Calculated with LDA in VASP, the effective electron mass, mean nearest-neighbour distance and minimum direct gap of 8 sheets that contain germanium are collected in the table below.

| crystal | form | electron mass (mₑ) | mean nearest-neighbour distance (Å) | minimum direct gap (eV) |
|---|---|---|---|---|
| GeS | single layer | 0.2 | 2.3643 | 1.36 |
| Sc2GeTe4 | single layer | 1.3 | 2.8465 | 1.04 |
| InGeBiS4 | single layer | 0.2 | 2.5948 | 0.73 |
| Ge2Bi2Se5 | single layer | 0.1 | 2.7967 | 0.70 |
| Ba2GeSnS4 | single layer | 0.3 | 2.6916 | 0.57 |
| GeBi2Te4 | 2 layers | 0.1 | 2.9995 | 0.48 |
| Ba2GeSnSe4 | single layer | 0.3 | 2.8184 | 0.47 |
| Ba2GeSnTe4 | single layer | 0.3 | 3.0118 | 0.47 |

On average, the minimum direct gap is 0.50 eV for the 3 crystals that contain tin and 0.86 eV for the rest. The minimum direct gap and the mean nearest-neighbour distance tend to move in opposite directions: crystals with a larger minimum direct gap mostly show a smaller mean nearest-neighbour distance. An exception is Sc2GeTe4 against Ba2GeSnS4: Sc2GeTe4 has the larger minimum direct gap of the two (1.04 eV against 0.57 eV), yet its mean nearest-neighbour distance of 2.8465 Å is larger than that of Ba2GeSnS4 (2.6916 Å).